Listed are 17 sheets that contain selenium with their mean nearest-neighbour distance and band gap, as calculated with PBEsol in VASP.

```
crystal,mean nearest-neighbour distance (Å),band gap (eV)
ReWSe3S,2.4424,0.00
Mn4TeSe3,2.3647,0.00
Nb2Pt2Te3SeS4,2.4674,0.00
TaMoTeSe3,2.5725,0.00
Ge2Sn2TeSe7,2.6136,0.00
Zr2TiSnSe3S5,2.5050,0.00
Sn3Te2Se2S2,2.6774,0.47
ZrTiSeS5,2.3336,0.51
TiSn2Se3S3,2.5194,0.00
Al6Te2Se3S,2.4444,1.91
ZrTiSn2Se4S4,2.5214,0.00
Sn6TeSe10S,2.6877,0.55
TiPt2Te2Se4,2.5262,0.24
NbMoTeSe3,2.5696,0.00
NbWMoSe3S3,2.4461,0.00
VSe2,2.4723,0.00
SiSnSe3S,2.4664,0.00
```

Here mean nearest-neighbour distance gives no clear indication of band gap. The mean nearest-neighbour distance of ReWSe3S (2.4424 Å) is close to that of Al6Te2Se3S (2.4444 Å), while the band gap is 0.00 eV and 1.91 eV respectively.